## Computed values of effective electron mass and density for crystals that contain potassium

Calculations with PBE in VASP yield the effective electron mass and density of 8 crystals that contain potassium, which the table collects.

```
crystal,electron mass (mₑ),density (g/cm³)
K2SnI3Br3 (Fmm2),0.272,3.7
KCuTe2H2 (Pm),0.278,3.6
K3Na2Br5 (I4/mmm),0.379,2.8
Cs3KSe6 (Cm),0.499,3.9
KTaAg2S4 (I-42m),0.530,4.5
K2Si2Sn2O7 (P-3m1),0.555,3.7
Cs2KInF6 (Fm-3m),0.568,4.2
KZr2BiO6 (Amm2),1.066,5.9
```

Of the crystals in the table, KZr2BiO6 has the largest effective electron mass, 1.066 mₑ, and K2SnI3Br3 the smallest effective electron mass, 0.272 mₑ. Crystals with a larger effective electron mass tend to have a higher density as well, though not without exception. K3Na2Br5 and K2SnI3Br3 depart from this pattern. The effective electron mass is larger for K3Na2Br5 (0.379 mₑ) than for K2SnI3Br3 (0.272 mₑ), yet the density of K3Na2Br5, at 2.8 g/cm³, is lower than the 3.7 g/cm³ found for K2SnI3Br3.